# Crystals of space group I4/mmm: calculated density and formation energy

The density and formation energy reported here for 16 crystals of space group I4/mmm are calculated values. I obtained them with PET-OMat-S, as implemented in UPET, and list them in the table. The mean atomic mass follows from the formula and does not depend on the calculations.

```
crystal     mean atomic mass (u)  density (g/cm³)  formation energy (eV/atom)
LaNi2As2                   81.23            7.747                       -0.83
ZrRu2Si2                   69.91            7.392                       -0.77
SrVP2                      50.13            4.211                       -0.75
SrRu2As2                   87.92            7.223                       -0.64
Hf2Si3N5                   51.13            8.145                       -0.60
BaCdSb2                   123.31            6.222                       -0.60
Li2PdI6                    97.97            4.475                       -0.53
Mo4N3                      60.83            9.159                       -0.26
LuAu2B2C                  100.42           12.168                       -0.08
ScCr5Sn2C2                 56.64            6.870                       -0.02
Ga2TeS2                    66.23            5.377                        0.00
NiCu2                      61.93            9.046                        0.01
Fe2Ni3                     57.55            8.383                        0.02
Ga2In3                     96.78            6.570                        0.02
Nb8In                      95.34            8.439                        0.03
AlGa2                      55.48            5.072                        0.04
```

The density ranges from 4.211 g/cm³ for SrVP2 to 12.168 g/cm³ for LuAu2B2C. In this table I find no clear relation between the formation energy and the density.